Here are calculated values for 9 crystals of space group P-6m2 that contain selenium, covering lattice parameter a and formation energy, obtained with rev-vdW-DF2 using VASP. Unlike the other columns, the mean atomic mass is simply worked out from the formula.

```
crystal	a (Å)	formation energy (eV/atom)	mean atomic mass (u)
Co2SeSO	3.19	-0.4581	49.0
VReSe2S2	3.28	-0.5634	76.5
VCrTe2Se2	3.36	-0.3278	86.0
TaWMo2Se8	3.34	-0.6721	99.0
TiTaTe2Se2	3.54	-0.6755	107.0
HfMoTe2Se2	3.60	-0.7122	114.6
TaTlSe4	3.56	-0.2133	116.9
HfW3Te2Se6	3.45	-0.5374	121.6
TaWTe2Se2	3.49	-0.4329	129.7
```

Looking at the lattice parameter a, the extremes are HfMoTe2Se2 at 3.60 Å and Co2SeSO at 3.19 Å. As a rough rule in this table, the mean atomic mass is higher for crystals whose lattice parameter a is larger, although not every pair follows it. One pair that goes against the trend is HfMoTe2Se2 and TaWTe2Se2. The lattice parameter a is 3.60 Å for HfMoTe2Se2 and 3.49 Å for TaWTe2Se2, while the mean atomic mass is 114.6 u and 129.7 u, so the mean atomic mass of HfMoTe2Se2 is lower despite its larger lattice parameter a. The same happens with TiTaTe2Se2 and HfW3Te2Se6, where TiTaTe2Se2 has a larger lattice parameter a of 3.54 Å against 3.45 Å for HfW3Te2Se6 and still ends up with a lower mean atomic mass, 107.0 u as opposed to 121.6 u. Taking only the 5 crystals that contain tellurium, the average lattice parameter a is 3.49 Å, compared with 3.34 Å for those that do not.